For 14 crystals that contain germanium, the table gives the density and volume per atom, as calculated with revPBE in SIESTA. The mean atomic mass follows directly from the formula and was not calculated. It remains open from these calculations whether all of these crystals can be made. Some of them are known only on paper.

```
crystal             structure  density (g/cm³)  volume per atom (Å³)  mean atomic mass (u)
GeSiO3       cubic perovskite              5.1                   9.6                  29.7
GeO2                 P4_12_12              3.6                  16.0                  34.9
Si2GeC                  P-4m2              3.7                  15.8                  35.2
Mg4GeSn                P4/mmm              3.2                  24.9                  48.1
Co3NiSi3Ge                 Pm              6.6                  12.4                  49.0
TiNiSiGe               Pmn2_1              6.0                  14.3                  51.8
CoNiSiGe               P2_1/m              7.0                  12.9                  54.6
HfSi5Ge5C                  Cm              4.5                  21.3                  57.8
Si2GeSn                  P3m1              4.0                  25.5                  61.9
ScRuGe2               Heusler              7.3                  16.6                  72.8
HfSiGe                   F222              8.9                  17.5                  93.1
Y2Re4SiGeC2              Amm2             10.7                  16.2                 104.7
ScGeSbTe4                Cccm              5.5                  32.3                 107.1
YRe2GeC                  Cmcm             10.9                  16.6                 109.2
```

YRe2GeC has the highest density in the table, 10.9 g/cm³, and Mg4GeSn the lowest, 3.2 g/cm³. Crystals with a higher density mostly have a higher mean atomic mass as well. Counterexample: Co3NiSi3Ge and Si2GeSn. Density: 6.6 g/cm³ and 4.0 g/cm³. Mean atomic mass: 49.0 u and 61.9 u. So Co3NiSi3Ge has the higher density and yet the lower mean atomic mass. Although the atoms of Si2GeSn are heavier than those of Co3NiSi3Ge, Si2GeSn is less dense. Its volume per atom is 25.5 Å³, compared with 12.4 Å³ for Co3NiSi3Ge, and this difference more than compensates for the greater mass.